Computed ionisation energy and electron affinity for films with (010) faces

RPBE calculations performed in SIESTA 5.4.2 provide the ionisation energy and electron affinity of the 10 films with (010) faces collected here. All values refer to crystal structures that had been relaxed with PBEsol in an earlier step.

<table>
<tr><th>crystal</th><th>crystal structure</th><th>film</th><th>ionisation energy (eV)</th><th>electron affinity (eV)</th></tr>
<tr><td>NbGaO4(010)</td><td>Cmmm</td><td>10.0 Å</td><td>7.0</td><td>5.32</td></tr>
<tr><td>GeSn2N4(010)</td><td>P2_1/m</td><td>8.3 Å</td><td>5.4</td><td>5.22</td></tr>
<tr><td>Si2GeC(010)</td><td>Cm</td><td>8.5 Å</td><td>4.7</td><td>4.62</td></tr>
<tr><td>SiC(010)</td><td>Cm</td><td>4.3 Å</td><td>4.6</td><td>4.56</td></tr>
<tr><td>NbVO5(010)</td><td>Cm</td><td>3.7 Å</td><td>6.4</td><td>4.20</td></tr>
<tr><td>ZrP2(010)</td><td>Pnma</td><td>5.2 Å</td><td>3.9</td><td>3.86</td></tr>
<tr><td>Ti3SeS2(010)</td><td>Cm</td><td>6.5 Å</td><td>3.4</td><td>3.38</td></tr>
<tr><td>MgZn3O4(010)</td><td>Cm</td><td>4.9 Å</td><td>5.3</td><td>3.10</td></tr>
<tr><td>TiO2(010)</td><td>P2_1/c</td><td>9.7 Å</td><td>3.7</td><td>1.71</td></tr>
<tr><td>Sr2Si(010)</td><td>Pnma</td><td>10.2 Å</td><td>1.5</td><td>1.00</td></tr>
</table>

With 7.0 eV, NbGaO4(010) has the highest ionisation energy of all entries, whereas the ionisation energy of Sr2Si(010), 1.5 eV, is the lowest. Electron affinity and ionisation energy are positively correlated in this set: crystals whose electron affinity is larger mostly have a higher ionisation energy. This does not apply to every pair. Si2GeC(010) has a larger electron affinity than NbVO5(010) (4.62 eV and 4.20 eV) and nevertheless a lower ionisation energy (4.7 eV and 6.4 eV).